Computed minimum direct gap and effective electron mass for crystals of three elements

The table below lists the minimum direct gap and effective electron mass of 13 crystals of three elements, calculated with LDA+U in SIESTA. The crystal structures were relaxed beforehand with another method, r2SCAN. The mean atomic mass column needs no calculation of the crystal. The formula fixes it.

```
crystal         structure  mean atomic mass (u)  minimum direct gap (eV)  electron mass (mₑ)
HfPbO3   cubic perovskite                  86.7                      2.4                 0.3
SnPbO3   cubic perovskite                  74.8                      2.0                 0.2
BaSnO3               I4/m                  60.8                      1.5                 0.3
HfSnO4               Pnc2                  60.2                      2.8                 0.4
ZrHfO4                 Pc                  55.6                      4.0                 1.8
InCu7O4              C2/m                  52.0                      0.8                 0.2
HfTiO4                 Pc                  48.4                      3.2                 1.7
HfGe3O8              C2/m                  43.7                      1.8                 0.3
MgSn2O5              Cmcm                  42.7                      1.9                 0.3
MgSnO3               P4mm                  38.2                      1.3                 0.2
TiGe3O8              C2/m                  32.8                      2.1                 1.2
MgTiO3               P4mm                  24.0                      3.7                 0.5
TiSiO4              F-43m                  23.3                      4.5                 4.6
```

Take the 4 crystals that contain titanium. Their mean effective electron mass is 2.0 mₑ, against 0.4 mₑ for the others. As a rule, the larger the minimum direct gap, the larger the effective electron mass, though not without exceptions. BaSnO3 and SnPbO3 break the rule: SnPbO3 has a larger minimum direct gap (2.0 eV against 1.5 eV) and still a smaller effective electron mass (0.2 mₑ against 0.3 mₑ).